**Crystals that contain strontium and their minimum optical phonon frequency and formation energy**

The table lists the minimum optical phonon frequency and formation energy of 15 crystals that contain strontium, calculated with SevenNet-l3i5 in SevenNet.

\begin{tabular}{lrrr}
\hline
crystal & structure & min. optical phonon at Γ (cm⁻¹) & formation energy (eV/atom) \\
\hline
SrHf2PbO6 & P-6m2 & -175.6 & -2.560 \\
SrTi2SnO6 & R32 & -170.1 & -2.668 \\
Sr2HfMoN4 & C2/m & -165.2 & -0.962 \\
SrCdPb2S6 & I-42m & -148.7 & -0.438 \\
SrHf2SnO6 & P4/mmm & -135.0 & -2.893 \\
SrHf2SnO6 & Amm2 & -106.0 & -2.935 \\
Sr2ZrSnO6 & I4/m & -91.6 & -2.740 \\
Sr2NbGaO6 & P4/mmm & -89.1 & -2.609 \\
Sr3MgNb2O9 & P-3m1 & -70.5 & -2.862 \\
Sr4As2O & I4/mmm & -39.8 & -1.622 \\
SrCaTi2O6 & Amm2 & -27.2 & -3.119 \\
BaSrBrN & R3m & 62.4 & -1.295 \\
BaSrTiSnO6 & Pmm2 & 72.2 & -2.653 \\
SrZrNi4P4 & C2/m & 79.7 & -0.838 \\
BaSrRu2O6 & Amm2 & 87.6 & -1.687 \\
\hline
\end{tabular}

The minimum optical phonon frequency does not follow the formation energy in any clear way here. In the table, imaginary phonon frequencies are listed as negative values. Their presence means that the structure is unstable in the given arrangement.